# Computed band gap and density, crystals that contain arsenic

Given: the band gap and density of 8 crystals that contain arsenic, as calculated with PBE+SOC in SIESTA.

```
crystal	structure	band gap (eV)	density (g/cm³)
CaZnAsI	Pmm2	1.1	3.539
CaCdAsI	Pmm2	1.1	3.718
InAs	zinc blende	0.0	5.271
Ga2AsP	P-4m2	0.7	4.501
AlAs	zinc blende	1.5	3.557
CaMgAsCl	Pmm2	0.0	2.931
CaMgAsI	Pmm2	1.1	2.928
CaHgAsI	Pmm2	1.2	4.593
```

InAs has the highest density in the table, 5.271 g/cm³. CaMgAsI has the lowest density, 2.928 g/cm³. The band gap gives no clear guide to the density here.